This table covers 9 crystals that contain gallium. For each, it gives the minimum optical phonon frequency and Young's modulus. We calculated them with PBE in the unnamed code.

| crystal | structure | min. optical phonon at Γ (cm⁻¹) | Young's modulus (GPa) |
|---|---|---|---|
| GaIn2SbAs2 | P-3m1 | 48.8 | 50.71 |
| GaInS3 | R-3 | 63.2 | 67.26 |
| GaAlSb2 | P-4m2 | 59.1 | 72.57 |
| GaAlAs2 | P-4m2 | 85.9 | 99.95 |
| La2AlGa3Ni2 | Cmmm | 70.3 | 111.30 |
| Al2GaP3 | Imm2 | 114.5 | 120.65 |
| GaAlP2 | P-4m2 | 122.7 | 121.80 |
| LaGaIn2O6 | R3 | 113.1 | 137.93 |
| GaInN2 | P-4m2 | 143.7 | 184.28 |

The minimum optical phonon frequency ranges from 48.8 cm⁻¹ for GaIn2SbAs2 to 143.7 cm⁻¹ for GaInN2. The minimum optical phonon frequency and the Young's modulus tend to rise together. A higher minimum optical phonon frequency usually goes with a higher Young's modulus.

GaInS3 and GaAlSb2 break the pattern. The minimum optical phonon frequency is 63.2 cm⁻¹ for GaInS3 and 59.1 cm⁻¹ for GaAlSb2. The Young's modulus is 67.26 GPa for GaInS3 and 72.57 GPa for GaAlSb2, so that of GaInS3 is lower. In the series GaAlP2 122.7 cm⁻¹, GaAlAs2 85.9 cm⁻¹, GaAlSb2 59.1 cm⁻¹, one element moves down its group. The minimum optical phonon frequency decreases with each step.